Degree of spin polarisation near the Fermi level, mean nearest-neighbour distance and formation energy of crystals that contain selenium

The degree of spin polarisation near the Fermi level, mean nearest-neighbour distance and formation energy given here for 9 crystals that contain selenium were obtained by calculation, using rVV10 as implemented in the unnamed plane-wave code.

```
crystal     structure  degree of spin polarisation (%)  mean nearest-neighbour distance (Å)  formation energy (eV/atom)
VFeSe2S2        P-6m2                             27.6                                2.410                      −0.578
VPtSe2S2         C2/m                             67.3                                2.458                      −0.519
TaFeSe2S2       P-6m2                             13.2                                2.468                      −0.666
NbFeSe2S2       P-6m2                             16.6                                2.472                      −0.677
ReSnSe2S2          Cm                             30.1                                2.489                      −0.280
VSe2            P-3m1                              7.6                                2.520                      −0.636
IrMoSe4          P2/m                             35.7                                2.558                      −0.193
TaCrTe2Se2      P-6m2                             39.1                                2.676                      −0.356
HfMoTe2Se2       P2/m                              8.8                                2.706                      −0.567
```

VPtSe2S2 has the highest degree of spin polarisation near the Fermi level in this set, 67.3 %, while VSe2 has the lowest, 7.6 %. Looking at the formation energy and the degree of spin polarisation near the Fermi level side by side, the two tend to rise together. Not every pair follows the trend. ReSnSe2S2, whose formation energy is higher than that of VPtSe2S2 (−0.280 eV/atom versus −0.519 eV/atom), has a degree of spin polarisation near the Fermi level of 30.1 %, which is lower than the 67.3 % found for VPtSe2S2. Consider VFeSe2S2 27.6 %, NbFeSe2S2 16.6 %, TaFeSe2S2 13.2 %. Here a single element moves down its group, and the degree of spin polarisation near the Fermi level goes down with every step.